## Crystals that contain germanium: effective hole mass and static permittivity

The table below gives effective hole mass and static permittivity for 15 crystals that contain germanium, all calculated with PBEsol using VASP 6.6.1.

```
crystal	structure	hole mass (mₑ)	static relative permittivity
GeSiC2	R3m	0.423	11
SiGeO4	P-42_1m	1.267	12
SiGeO4	Pmn2_1	1.271	12
ZrSiGeSnO8	I-4m2	2.428	12
SiGe3O8	C2	2.721	5
ZrHfGe2O8	Cm	2.655	13
CaGeN2	R-3m	0.815	10
Hf2ZnGeO6	R3	1.910	126
SiGe3O8	P2/m	1.258	13
SiGe2SnO8	Cmmm	1.379	15
Si5GeN8	F-43m	0.767	12
Na2GeO3	Cmc2_1	3.307	6
Si2GeSnO8	P-1	1.339	14
Mg2SiGeO6	Cm	2.734	8
SiGe2SnO8	Pm	1.339	13
```

Static permittivity does not follow effective hole mass in any obvious way in these data.

I can't tell from these calculations whether all of the crystals can be made. Some of them have so far only been described on paper.